Using VASP with rev-vdW-DF2, the band gap and effective electron mass were computed for 11 crystals of three elements. The table below summarises the results.

```
crystal     structure  band gap (eV)  electron mass (mₑ)
Ga3InSe4         P3m1          0.408                0.08
As4Te3S3           Cm          0.369                0.16
GaTlO2           P4mm          0.416                0.25
AlSbO3           P4mm          1.117                0.33
W3Te4Se2         P3m1          0.468                0.45
ZrSnS4          P-3m1          0.792                0.48
Mo2Te3Se       Pmn2_1          0.675                0.54
TeH2O4     P2_12_12_1          1.494                0.58
Mo2Se3S          Imm2          0.757                0.59
Mo4Te5Se3        P3m1          0.472                0.59
BaTiO3           P4mm          1.762                0.62
```

No crystal in the table exceeded BaTiO3 in band gap (1.762 eV), and none fell below As4Te3S3 (0.369 eV). Crystals with a larger effective electron mass tended to have a larger band gap as well.

One exception was Mo4Te5Se3, whose effective electron mass of 0.59 mₑ was larger than the 0.33 mₑ of AlSbO3, while its band gap, 0.472 eV, was smaller than that of AlSbO3, 1.117 eV. Although their effective electron mass was almost identical, 0.58 mₑ for TeH2O4 and 0.59 mₑ for Mo2Se3S, the two differed clearly in band gap, with 1.494 eV against 0.757 eV. A mean band gap of 1.197 eV was found for the 4 crystals that contain oxygen, against 0.563 eV for the rest.